# Computed lattice parameter c, Fermi velocity and mean nearest-neighbour distance, crystals of space group Cm

For 8 crystals of space group Cm, the table shows lattice parameter c, Fermi velocity and mean nearest-neighbour distance. These are results of PBE calculations run in GPAW.

```
crystal   c (Å)  mean Fermi velocity (×10⁵ m/s)  mean nearest-neighbour distance (Å)
InAlSb2   6.387                             8.3                                 2.86
TaNbCN    5.203                             3.3                                 2.24
TiTaSiGe  4.709                             4.4                                 2.59
Ga3Sn     4.584                             9.7                                 2.61
TiMoH     4.575                             3.4                                 1.86
VMoH      4.519                             5.3                                 1.80
VCrH      4.386                             2.8                                 1.79
Al2CuPt   4.159                             7.8                                 2.57
```

- Crystals with a higher Fermi velocity mostly have a larger mean nearest-neighbour distance as well.
- VMoH and TaNbCN are an exception. The Fermi velocity of VMoH, 5.3 ×10⁵ m/s, exceeds that of TaNbCN, 3.3 ×10⁵ m/s, yet the mean nearest-neighbour distance of VMoH is smaller: 1.80 Å against 2.24 Å.
- Ga3Sn has the highest Fermi velocity in the table, at 9.7 ×10⁵ m/s, and VCrH the lowest, at 2.8 ×10⁵ m/s.
- The 3 crystals that contain hydrogen have a mean Fermi velocity of 3.8 ×10⁵ m/s. The others average 6.7 ×10⁵ m/s.